We calculated the band gaps of 11 crystals that contain nitrogen with SCAN in VASP 6.6.1. The results are collected in the table. The structures used here had been relaxed with PBE in a previous step. Unlike the other columns, the mean atomic mass requires no calculation beyond the formula.

| crystal | structure | mean atomic mass (u) | band gap (eV) |
|---|---|---|---|
| B2AsN | R3m | 28 | 0.0 |
| Al2InBN4 | Pmm2 | 29 | 1.1 |
| YScAl2N4 | P3m1 | 30 | 2.5 |
| Sc7GaN8 | P2/m | 31 | 0.6 |
| YSc2AlN4 | C2/m | 33 | 0.8 |
| Sc7InN8 | P2/m | 34 | 0.8 |
| YAl2InN4 | P3m1 | 39 | 1.8 |
| YAl2InN4 | P-42m | 39 | 1.6 |
| TaNO | P2_1/c | 70 | 2.2 |
| ZrHf3N4 | Pm-3m | 85 | 0.0 |
| In2SbN | P3m1 | 91 | 0.0 |

The 4 crystals that contain yttrium have a mean band gap of 1.7 eV. For the others, the mean is 0.7 eV. No clear link between the band gap and the mean atomic mass is apparent in these data.